**Results for crystals of space group P1 that contain oxygen: longitudinal speed of sound, lattice parameter a and bulk modulus**

We calculated longitudinal speed of sound, lattice parameter a and bulk modulus for 11 crystals of space group P1 that contain oxygen with SevenNet-l3i5+D3(BJ) in SevenNet, and the results are collected in the table below.

```
crystal,longitudinal speed of sound (km/s),a (Å),bulk modulus (GPa)
ZrHf3O8,5.75,5.122,175
Al3InP2O10,6.89,4.825,105
Mg3ZnSi2Sn2O12,6.00,5.227,104
Mg3Ti2ZnSi2O12,6.82,5.166,100
AlInPO5,5.21,4.966,66
AlIn3P2O10,4.91,5.112,65
BaSr3Sn4O8,3.67,5.099,47
ZrHf2Si3O12,3.78,5.589,38
ZrNb2Si3O12,4.19,5.660,37
ZrSi3Sn2O12,4.14,5.126,32
Si2GeSnO8,3.71,5.083,22
```

ZrNb2Si3O12 comes out on top for lattice parameter a with 5.660 Å, while Al3InP2O10 sits at the bottom with 4.825 Å. There is no obvious pattern connecting bulk modulus with lattice parameter a in the table.